The data cover 8 crystals that contain tin. Their density of states at the Fermi level and formation energy were computed in VASP 6.6.1 at the PBEsol level. Unlike the other columns, the mean atomic mass is fixed by the formula.

```
crystal    structure  mean atomic mass (u)  DOS at the Fermi level (states/eV per atom)  formation energy (eV/atom)
GeSn        wurtzite                 95.67                                          0.0                       0.043
MoSn2         I4/mmm                111.12                                          0.2                       0.040
AlInSn4C2      P-6m2                 80.08                                          0.3                       0.640
GaSn        wurtzite                 94.22                                          0.4                       0.164
Ga2HgSn           Cm                114.69                                          0.4                       0.032
Sn9Pb             C2                127.56                                          0.5                      -0.013
CoNi3Sn4          R3                 88.73                                          0.6                      -0.082
Ir3RuSn4          R3                144.07                                          0.8                      -0.092
```

The density of states at the Fermi level ranges from 0.0 states/eV per atom for GeSn to 0.8 states/eV per atom for Ir3RuSn4. The density of states at the Fermi level mostly falls as the formation energy rises. Crystals with a higher formation energy usually show a lower density of states at the Fermi level. Against the trend, the density of states at the Fermi level of AlInSn4C2 is higher than that of GeSn, at 0.3 states/eV per atom against 0.0 states/eV per atom. This holds although the formation energy of AlInSn4C2 is higher, at 0.640 eV/atom against 0.043 eV/atom.